**Mean nearest-neighbour distance, maximum zone-centre phonon frequency without LO shift and lattice parameter c of crystals of space group I-42d that contain selenium**

For 9 crystals of space group I-42d that contain selenium, we worked out the mean nearest-neighbour distance, maximum zone-centre phonon frequency without LO shift and lattice parameter c. The method was PBE, and the program was GPAW. The table shows the values. Unlike the other columns, the mean atomic mass is not calculated. It is taken from the formula.

```
crystal  mean atomic mass (u)  mean nearest-neighbour distance (Å)  max. phonon at Γ, no LO shift (cm⁻¹)    c (Å)
InAgSe2                 95.16                               2.6490                                193.07  12.0491
SnSe2                   92.22                               2.5732                                231.45  10.4637
GaAgSe2                 83.88                               2.5170                                232.35  11.2935
GaCuSe2                 72.80                               2.4464                                235.35  11.2891
HfSe2                  112.14                               2.5307                                236.74  10.8981
ZrSe2                   83.06                               2.5436                                260.24  11.0334
GeSe2                   76.86                               2.4016                                283.52   9.6512
AlAgSe2                 73.20                               2.4886                                344.09  11.1304
SiSe2                   62.01                               2.3140                                432.00   9.2156
```

Of all the crystals, SiSe2 has the highest maximum zone-centre phonon frequency without LO shift (432.00 cm⁻¹). InAgSe2 has the lowest maximum zone-centre phonon frequency without LO shift (193.07 cm⁻¹). Crystals with a larger mean nearest-neighbour distance mostly have a lower maximum zone-centre phonon frequency without LO shift. This is a trend, not a strict rule. ZrSe2 does not fit the trend when compared with GaAgSe2. It has the larger mean nearest-neighbour distance of the two (2.5436 Å and 2.5170 Å). However, its maximum zone-centre phonon frequency without LO shift is higher (260.24 cm⁻¹ and 232.35 cm⁻¹). We can follow one element down its group: SiSe2 432.00 cm⁻¹, GeSe2 283.52 cm⁻¹, SnSe2 231.45 cm⁻¹. The maximum zone-centre phonon frequency without LO shift drops from each crystal to the next.